Elastic constant C33, minimum optical phonon frequency and volume per atom of crystals that contain cobalt

The table below holds calculated values of elastic constant C33, minimum optical phonon frequency and volume per atom for 11 crystals that contain cobalt. All of them come from MACE-MPA-0 runs in MACE.

| crystal | C33 (GPa) | min. optical phonon at Γ (cm⁻¹) | volume per atom (Å³) |
|---|---|---|---|
| Zr4CoCu (I422) | 151.79 | 70 | 18.8 |
| Co5Pd3SiGe3 (P3m1) | 160.94 | 49 | 13.1 |
| GdCo2SiGe (I4mm) | 193.05 | 109 | 15.6 |
| Co3Pd2Si10 (C2/m) | 245.14 | 51 | 14.2 |
| Mn3Ga2Co3 (R-3m) | 247.68 | 88 | 12.4 |
| Co7Pd6Pt (P4/mmm) | 272.46 | 40 | 13.4 |
| HfAlCo2 (P4/mmm) | 276.28 | 92 | 13.6 |
| Fe2CoNi8Pd (P4/mmm) | 299.80 | 103 | 11.5 |
| Al5CoRu4 (P4/mmm) | 353.55 | 79 | 13.2 |
| Co5Cu (P-3m1) | 364.82 | 69 | 11.1 |
| NbCo6Mo (P-6m2) | 416.36 | 124 | 11.9 |

The volume per atom ranges from 11.1 Å³ for Co5Cu to 18.8 Å³ for Zr4CoCu. The volume per atom and the elastic constant C33 largely move in opposite directions. HfAlCo2 breaks the pattern relative to Co5Pd3SiGe3. Its volume per atom is larger (13.6 Å³ against 13.1 Å³), and still its elastic constant C33 is higher (276.28 GPa against 160.94 GPa). Nearly equal volumes per atom, 13.1 Å³ for Co5Pd3SiGe3 and 13.2 Å³ for Al5CoRu4, come with elastic constants C33 that differ clearly, 160.94 GPa and 353.55 GPa.